Table of mean nearest-neighbour distance, density and formation energy for crystals that contain strontium

For 8 crystals that contain strontium, the mean nearest-neighbour distance, density and formation energy below were calculated with PBEsol in GPAW 26.7.0. The mean atomic mass is not a calculated result but follows from the formula.

| crystal | mean nearest-neighbour distance (Å) | mean atomic mass (u) | density (g/cm³) | formation energy (eV/atom) |
|---|---|---|---|---|
| Sr2NbPTe6 (P-3m1) | 2.905 | 106.5 | 5.98 | -0.564 |
| CsRbSr2I6 (P4/mmm) | 3.428 | 115.5 | 3.77 | -1.786 |
| SrMgAgN (F-43m) | 2.890 | 58.5 | 5.22 | 0.310 |
| Ba3SrBi2O9 (P-3m1) | 2.277 | 70.8 | 7.13 | -2.036 |
| SrLi2Ta2S7 (I4/mmm) | 2.469 | 57.3 | 4.84 | -1.166 |
| SrBiAsS6 (P312) | 2.462 | 62.7 | 4.13 | -0.323 |
| BaSrZrGeO6 (F-43m) | 2.118 | 48.5 | 6.31 | -2.873 |
| SrMoTeO6 (P312) | 2.022 | 45.2 | 5.14 | -1.977 |

The mean nearest-neighbour distance is largest for CsRbSr2I6 (3.428 Å) and smallest for SrMoTeO6 (2.022 Å). Crystals with a larger mean nearest-neighbour distance mostly have a higher mean atomic mass. One exception: SrMgAgN has a larger mean nearest-neighbour distance than Ba3SrBi2O9 (2.890 Å against 2.277 Å), while its mean atomic mass is lower (58.5 u against 70.8 u). Sr2NbPTe6 (2.905 Å) and SrMgAgN (2.890 Å) nearly match in mean nearest-neighbour distance. In mean atomic mass they differ clearly, 106.5 u against 58.5 u.